We calculated the minimum optical phonon frequency, mean nearest-neighbour distance and maximum zone-centre phonon frequency without LO shift for 10 crystals of two elements with LDA in CP2K 2026.2. The results are given in the table.

```
crystal           min. optical phonon at Γ (cm⁻¹)  mean nearest-neighbour distance (Å)  max. phonon at Γ, no LO shift (cm⁻¹)
InI (Cmcm)                                     23                               3.1816                                 93.67
VAl3 (I4/mmm)                                 224                               2.6093                                395.99
Si5Pb3 (Amm2)                                  18                               2.4599                                443.28
Si3Pb (R3m)                                    69                               2.3994                                466.83
CrSe2 (P6_3/mmc)                               27                               2.3872                                414.12
SiGe (Pmma)                                   101                               2.3594                                491.86
SiGe (P2_1/m)                                  85                               2.3510                                495.67
YB2 (P6/mmm)                                  359                               2.1381                                630.27
GeO (P4/nmm)                                  119                               2.0429                                511.80
CaB6 (Pm-3m)                                  123                               1.8466                               1315.00
```

The table showed a tendency for the mean nearest-neighbour distance to be smaller in crystals whose maximum zone-centre phonon frequency without LO shift was higher. One exception was Si5Pb3. Its maximum zone-centre phonon frequency without LO shift of 443.28 cm⁻¹ was higher than the 414.12 cm⁻¹ of CrSe2, but its mean nearest-neighbour distance of 2.4599 Å was larger than the 2.3872 Å of CrSe2.